# Computed volume per atom and density of crystals that contain titanium

For 9 crystals that contain titanium, PBE calculations in VASP 6.6.1 yield the volume per atom and density shown in the table. The mean atomic mass does not come from the calculations. It follows directly from the formula.

| crystal | structure | mean atomic mass (u) | volume per atom (Å³) | density (g/cm³) |
|---|---|---|---|---|
| Ti2C5 | P6/mmm | 22.26 | 10.31 | 3.58 |
| TiNCl | Pmmn | 32.44 | 18.47 | 2.92 |
| Ti2Si | antifluorite | 41.27 | 17.62 | 3.89 |
| Ti6C | P6/mmm | 42.74 | 18.10 | 3.92 |
| TiMoS4 | F-43m | 45.34 | 15.22 | 4.95 |
| Zr2TiN3 | P-3m1 | 45.39 | 11.30 | 6.67 |
| SrTi | rock salt | 67.74 | 34.17 | 3.29 |
| Zr2Ti | cubic Laves | 76.77 | 22.11 | 5.77 |
| Ti3W2 | P6_3/mmc | 102.26 | 16.70 | 10.17 |

Ti3W2 tops the table in density with 10.17 g/cm³. TiNCl sits at the bottom with 2.92 g/cm³. The mean atomic mass and the density mostly increase together across the table. SrTi and Ti6C go the other way. SrTi has the higher mean atomic mass, 67.74 u against 42.74 u, and still its density is lower, 3.29 g/cm³ against 3.92 g/cm³. The larger volume per atom of SrTi explains why it is less dense than Ti6C despite its heavier atoms. Each atom of SrTi occupies 34.17 Å³, compared with 18.10 Å³ in Ti6C, and density is mean atomic mass divided by volume per atom.